### Calculated surface energy and mean nearest-neighbour distance of films with (11-20) faces

Listed here are 16 films with (11-20) faces with their surface energy and mean nearest-neighbour distance, each obtained from a PET-OMat-S+D3(BJ) calculation in UPET.

| crystal | crystal structure | film | surface energy (J/m²) | mean nearest-neighbour distance (Å) |
|---|---|---|---|---|
| AlGa2In2P5(11-20) | R3m | 6.0 Å | 0.93 | 2.40 |
| ZnCd3Te2Se2(11-20) | P3m1 | 4.4 Å | 0.29 | 2.60 |
| Ga4InSbAs4(11-20) | R3m | 8.3 Å | 0.68 | 2.50 |
| Zn2SeS(11-20) | R3m | 7.9 Å | 0.57 | 2.32 |
| GaP(11-20) | wurtzite | 9.6 Å | 0.94 | 2.34 |
| GaInN2(11-20) | P3m1 | 6.7 Å | 1.56 | 1.96 |
| BaSrO2(11-20) | R-3m | 3.8 Å | 0.81 | 2.36 |
| Al5As2P3(11-20) | R3m | 3.9 Å | 0.88 | 2.34 |
| LaGdO3(11-20) | P3m1 | 5.7 Å | 1.41 | 2.22 |
| CdZnS2(11-20) | P3m1 | 9.8 Å | 0.49 | 2.38 |
| BeO(11-20) | wurtzite | 6.7 Å | 1.92 | 1.59 |
| LiGdSe2(11-20) | R-3m | 4.1 Å | 0.83 | 2.55 |
| Cd4HgS5(11-20) | R3m | 8.4 Å | 0.50 | 2.49 |
| AlIn3P4(11-20) | P3m1 | 6.1 Å | 0.81 | 2.46 |
| BaAg2S2(11-20) | P-3m1 | 8.8 Å | 0.64 | 2.64 |
| CaBe2As2(11-20) | P-3m1 | 7.6 Å | 0.98 | 2.36 |

In general, the mean nearest-neighbour distance is smaller where the surface energy is higher, with some exceptions. Against this trend, AlGa2In2P5(11-20) has a higher surface energy than Zn2SeS(11-20) (0.93 J/m² and 0.57 J/m²), but its mean nearest-neighbour distance of 2.40 Å is larger than the 2.32 Å of Zn2SeS(11-20). In the comparison of LiGdSe2(11-20) with CdZnS2(11-20), we found a further exception. Here LiGdSe2(11-20) has the higher surface energy (0.83 J/m² versus 0.49 J/m² for CdZnS2(11-20)), and still its mean nearest-neighbour distance is larger (2.55 Å versus 2.38 Å). For mean nearest-neighbour distance, the range runs from 1.59 Å for BeO(11-20) up to 2.64 Å for BaAg2S2(11-20).